Formation energy, volume per atom and minimum optical phonon frequency of crystals of space group Imm2

I ran 7 crystals of space group Imm2 through UPET at the PET-OMAD-S level. The table gives their formation energy, volume per atom and minimum optical phonon frequency.

```
crystal     formation energy (eV/atom)  volume per atom (Å³)  min. optical phonon at Γ (cm⁻¹)
SiPb2                            0.401                 33.15                             12.1
LiAuB2C2                         0.091                  9.61                           -130.9
ZnCdHgTe3                       -0.295                 32.19                             24.7
CaZrSi2Ge2                      -0.372                 19.51                             47.6
ZnCdHgSe3                       -0.466                 26.29                             27.0
ZnCdHgS3                        -0.534                 22.92                             31.3
Hf2Ta2NbC5                      -0.845                 11.42                            103.2
```

- If you sort by formation energy, the minimum optical phonon frequency mostly drops as you go. A higher formation energy tends to mean a lower minimum optical phonon frequency.
- SiPb2 and LiAuB2C2 go against this. SiPb2 has the higher formation energy of the two (0.401 eV/atom against 0.091 eV/atom), but its minimum optical phonon frequency is higher: 12.1 cm⁻¹ against -130.9 cm⁻¹.
- For minimum optical phonon frequency, Hf2Ta2NbC5 is at the top with 103.2 cm⁻¹. LiAuB2C2 is at the bottom with -130.9 cm⁻¹.
- Look at ZnCdHgS3 31.3 cm⁻¹, ZnCdHgSe3 27.0 cm⁻¹, ZnCdHgTe3 24.7 cm⁻¹. One element goes down its group, and the minimum optical phonon frequency goes down every time.

A minus sign in the phonon table marks an imaginary frequency. Where you see one, the structure is not stable as given.